## Films that contain cobalt and their calculated density of states near the Fermi level, work function and mean nearest-neighbour distance

Calculations with PBEsol in GPAW yielded the density of states near the Fermi level, work function and mean nearest-neighbour distance of 11 films that contain cobalt, which are listed below.

| crystal | crystal structure | film | DOS within 0.2 eV of the Fermi level (states/eV per atom) | work function (eV) | mean nearest-neighbour distance (Å) |
|---|---|---|---|---|---|
| CoP(001) | – | 11 Å, P at the surface | 0.4 | 5.08 | 2.1826 |
| CoPtSi4(101) | P4/mmm | 9.6 Å | 0.2 | 4.97 | 2.3255 |
| TiCoSiGe(100) | Pmn2_1 | 3.8 Å | 1.1 | 4.66 | 2.3453 |
| Fe3Co5Cu2(010) | – | 10 Å, Cu at the surface | 1.0 | 4.90 | 2.3797 |
| SrCo2Ge2(101) | I4/mmm | 11.2 Å | 0.6 | 4.25 | 2.4018 |
| Fe3Co2Ni(100) | Cmmm | 5.7 Å | 1.0 | 4.92 | 2.4064 |
| MnCdCoSi(110) | P4mm | 5.8 Å | 0.8 | 4.55 | 2.4210 |
| AlCo(110) | CsCl type | 12.0 Å | 0.5 | 4.97 | 2.4220 |
| CoNi2(0001) | CdI2 type | 6.0 Å | 1.4 | 4.98 | 2.4249 |
| CoRh(11-20) | R-3m | 9.1 Å | 1.5 | 4.58 | 2.4783 |
| Zr4Zn2CoPd(110) | – | 10 Å, Co at the surface | 1.2 | 4.13 | 2.7047 |

Crystals with a larger mean nearest-neighbour distance tend to have a higher density of states near the Fermi level as well. One departure from the trend involves AlCo(110) and TiCoSiGe(100): AlCo(110) has the larger mean nearest-neighbour distance of the two (2.4220 Å versus 2.3453 Å) but the lower density of states near the Fermi level (0.5 states/eV per atom versus 1.1 states/eV per atom).